**Bulk modulus and elastic constant C13 of elemental crystals**

We report the bulk modulus and elastic constant C13 of 7 elemental crystals. The values were obtained from CHGNet 0.3.0 calculations in the chgnet package.

```
crystal	bulk modulus (GPa)	C13 (GPa)
Al (hcp)	56	45.5
Si (I4/mmm)	64	48.2
Co (hcp)	101	48.8
Ti (hcp)	82	73.5
Zr (P6/mmm)	96	80.2
C (P6_3/mmc)	341	134.9
Ru (hcp)	297	245.2
```

- C shows the highest bulk modulus, 341 GPa. At the other end, Al has the lowest bulk modulus, 56 GPa.
- A higher elastic constant C13 generally goes with a higher bulk modulus, although not in every case.
- A departure from this pattern appears for Ti and Co. The elastic constant C13 is higher for Ti (73.5 GPa) than for Co (48.8 GPa), yet the bulk modulus is lower for Ti (82 GPa) than for Co (101 GPa).